# Table of substitution energy, distance to the site's neighbours and change in volume per atom for point defects in crystals that contain selenium

We calculated the substitution energy, distance to the site's neighbours and change in volume per atom of 16 point defects in crystals that contain selenium with MACE-MPA-0+D3(BJ) in MACE 0.3.16. The table collects the results.

```
crystal	crystal structure	defect	substitution energy (eV)	mean distance to neighbours (Å)	change in volume (%)
Sb2As2Te3Se3	R3m	I-doped, cell of 30 atoms	0.05	3.127	2.0
WMoSe2S2	P3m1	Sc-doped, cell of 24 atoms	-0.59	2.541	1.7
MgZn3Se2S2	P3m1	Cd-doped, cell of 32 atoms	0.42	2.592	1.4
Sn4Se3S5	Cm	Cl-doped, cell of 24 atoms	-0.81	2.764	1.1
GaTlSeS	P3m1	Sb-doped, cell of 32 atoms	1.44	2.672	0.7
GaInSe2	P-3m1	Cd-doped, −1.2% biaxial strain in the (0001) plane, cell of 32 atoms	0.82	2.674	0.6
Cu2ZnSnSe4	I-42m	Pd-doped, cell of 32 atoms	0.48	2.480	0.5
In3AgP2Se2	P-4m2	Tl-doped, cell of 32 atoms	0.87	2.605	0.3
Zn6SeS5	P3m1	Ga-doped, cell of 36 atoms	0.49	2.313	-0.2
Mo4SeS7	Pm	Cr-doped, cell of 24 atoms	1.38	2.332	-0.3
ZrSn2Se2S4	P3m1	Nb-doped, cell of 36 atoms	1.88	2.567	-0.4
Ga2SeS	P-6m2	Si-doped, cell of 32 atoms	0.80	2.291	-0.5
Mo4Se5S3	P3m1	P-doped, cell of 36 atoms	1.47	2.399	-0.5
WMoSe4	P-3m1	P-doped, cell of 36 atoms	1.06	2.402	-0.5
WSe2	P6_3/mmc	As-doped, +4.5% biaxial strain in the (0001) plane, cell of 24 atoms	1.02	2.540	-0.5
Sb4Te5Se	P2/m	As-doped, cell of 40 atoms	0.94	2.967	-0.7
```

The crystals with a higher substitution energy mostly have a smaller change in volume per atom. Sb-doped GaTlSeS runs against this tendency: its substitution energy is higher than that of Si-doped Ga2SeS (1.44 eV vs. 0.80 eV), but its change in volume per atom is larger (0.7 % vs. -0.5 %). Nb-doped ZrSn2Se2S4 has the highest substitution energy in the table (1.88 eV), and Cl-doped Sn4Se3S5 has the lowest substitution energy (-0.81 eV). The defects are neutral, and their energies refer to atoms exchanged with the pure elements.